# On the density of states near the Fermi level and work function of films with (001) faces

This section turns to 13 films with (001) faces, whose density of states near the Fermi level and work function were computed with RPBE as implemented in GPAW and are listed in the table that follows. Structural relaxation had been performed earlier with PBE, and the resulting crystal structures were used as they were.

| crystal | crystal structure | film | DOS within 0.2 eV of the Fermi level (states/eV per atom) | work function (eV) |
|---|---|---|---|---|
| Co(001) | – | 12 Å, Co at the surface | 1.2 | 3.68 |
| PtSi(001) | Pnma | 9.0 Å | 0.4 | 4.73 |
| Fe2NiPt3(001) | P2/m | 13.2 Å | 1.0 | 4.95 |
| ZrTa2Si6(001) | C222 | 20.1 Å | 0.4 | 3.99 |
| YBi(001) | rock salt | 15.8 Å | 0.1 | 3.84 |
| WSiGe(001) | Cmcm | 11.6 Å | 0.6 | 4.26 |
| TiN(001) | rock salt | 6.4 Å | 0.4 | 2.72 |
| Co2Cu(001) | C2/m | 11.3 Å | 0.9 | 4.31 |
| Al9Ir2(001) | P2_1/c | 13.1 Å | 0.3 | 4.25 |
| Li3Mg2(001) | C2/m | 8.9 Å | 0.5 | 3.01 |
| NiSi(001) | Pnma | 14.1 Å | 0.4 | 4.43 |
| HfC(001) | rock salt | 14.0 Å | 0.1 | 3.96 |
| MgPb(001) | C2/m | 21.4 Å | 0.4 | 3.78 |

In this table, the density of states near the Fermi level and the work function do not appear to be related in any clear way.